Each row is one of 8 palladium-doped crystals, and the columns give its substitution energy, density of states near the Fermi level and change in volume per atom as calculated with PBEsol using GPAW.

<table>
<tr><th>crystal</th><th>crystal structure</th><th>defect</th><th>substitution energy (eV)</th><th>DOS within 0.4 eV of the Fermi level (states/eV per atom)</th><th>change in volume (%)</th></tr>
<tr><td>ZrAu2</td><td>I4/mmm</td><td>Pd-doped, cell of 27 atoms</td><td>-0.57</td><td>0.478</td><td>-0.51</td></tr>
<tr><td>Zr2Rh</td><td>I4/mcm</td><td>Pd-doped, cell of 24 atoms</td><td>0.22</td><td>1.241</td><td>0.14</td></tr>
<tr><td>NiRuSi2</td><td>P4/mmm</td><td>Pd-doped, cell of 32 atoms</td><td>1.11</td><td>0.416</td><td>0.83</td></tr>
<tr><td>Ti2Al2RhRu3</td><td>P4/mmm</td><td>Pd-doped, cell of 32 atoms</td><td>0.49</td><td>0.456</td><td>0.40</td></tr>
<tr><td>YCo2B2</td><td>I4/mmm</td><td>Pd-doped, cell of 25 atoms</td><td>0.78</td><td>0.388</td><td>1.69</td></tr>
<tr><td>CoSi2</td><td>R-3m</td><td>Pd-doped, −1% biaxial strain in the (111) plane, cell of 24 atoms</td><td>0.86</td><td>0.316</td><td>1.87</td></tr>
<tr><td>LiGaAg2</td><td>Heusler</td><td>Pd-doped, cell of 32 atoms</td><td>-0.75</td><td>0.272</td><td>-0.50</td></tr>
<tr><td>Cu3SbSe4</td><td>I-42m</td><td>Pd-doped, cell of 32 atoms</td><td>0.34</td><td>0.428</td><td>0.67</td></tr>
</table>

Among these crystals, Pd-doped ZrAu2 has the smallest change in volume per atom (-0.51 %) and Pd-doped CoSi2 the largest (1.87 %). There is a clear tendency in the table. Crystals whose change in volume per atom is larger usually have a substitution energy that is higher. Not every pair follows this. For Pd-doped YCo2B2 and Pd-doped NiRuSi2 the change in volume per atom is 1.69 % and 0.83 %, and the substitution energy is 0.78 eV and 1.11 eV, so Pd-doped YCo2B2 has the larger change in volume per atom but the lower substitution energy. All defects here are neutral. Their energies assume that atoms are exchanged with the pure elements.